## Calculated minimum direct gaps of crystals that contain calcium

For 10 crystals that contain calcium, the minimum direct gaps were calculated with LDA using GPAW 26.7.0, and the results are collected in the following table. All structures had first been relaxed using PBEsol, and these calculations start from the relaxed geometries. The mean atomic mass is not a result of the calculations. It follows directly from the chemical formula.

```
crystal	structure	mean atomic mass (u)	minimum direct gap (eV)
CaLiAlF6	P312	21	7.7
CaTi2GeO6	Fm-3m	30	1.9
SrCaHfSnO6	F-43m	52	3.8
BaCa2As2	Cmc2_1	73	0.8
CaGaInTe4	I-4	105	0.8
Ca2MgSe3	Immm	57	2.4
NaCaSb	P4/nmm	62	1.3
CaLi2GeO4	I-42m	24	4.4
CaY2Se4	spinel	76	2.0
CaZnC2O6	R-3	23	4.9
```

A larger minimum direct gap usually goes together with a lower mean atomic mass in this table. The comparison of Ca2MgSe3 with CaTi2GeO6 runs against this pattern. Although Ca2MgSe3 has a larger minimum direct gap (2.4 eV versus 1.9 eV), its mean atomic mass of 57 u is higher than that of CaTi2GeO6 (30 u).